For each of 16 crystals of space group P3m1, the table gives the transverse speed of sound and volume per atom as calculated with PET-OMat-S in UPET.

| crystal | transverse speed of sound (km/s) | volume per atom (Å³) |
|---|---|---|
| InB2N3 | 4.20 | 8.906 |
| TiCuAg | 2.04 | 15.661 |
| Ga2InN3 | 3.66 | 13.169 |
| MgCdSnS3 | 2.54 | 21.299 |
| Al2CS | 4.75 | 15.702 |
| Ni2AgRh | 2.41 | 13.499 |
| Al3Ga3As5P | 3.12 | 23.186 |
| Cd2TeS | 1.63 | 31.042 |
| HfNb2CN2 | 3.67 | 11.460 |
| Ga2InAsN2 | 2.60 | 16.829 |
| AgRhRu2 | 2.83 | 14.781 |
| CdGePN | 2.67 | 18.759 |
| Mg4ZnHgAs4 | 1.94 | 21.448 |
| GeSn3C2 | 2.35 | 20.285 |
| Hg3SeS2 | 1.50 | 28.234 |
| HfNb3Mo2C3 | 3.14 | 13.983 |

Of all the entries, Cd2TeS has the largest volume per atom, at 31.042 Å³. The smallest volume per atom, 8.906 Å³, is found for InB2N3. As a tendency, a larger volume per atom goes with a lower transverse speed of sound.

For Al3Ga3As5P and TiCuAg the order is different: Al3Ga3As5P has the larger volume per atom (23.186 Å³ versus 15.661 Å³), while its transverse speed of sound (3.12 km/s) is higher than that of TiCuAg (2.04 km/s). Splitting the table, the 4 crystals that contain sulfur give a mean volume per atom of 24.069 Å³, and the rest give 15.997 Å³.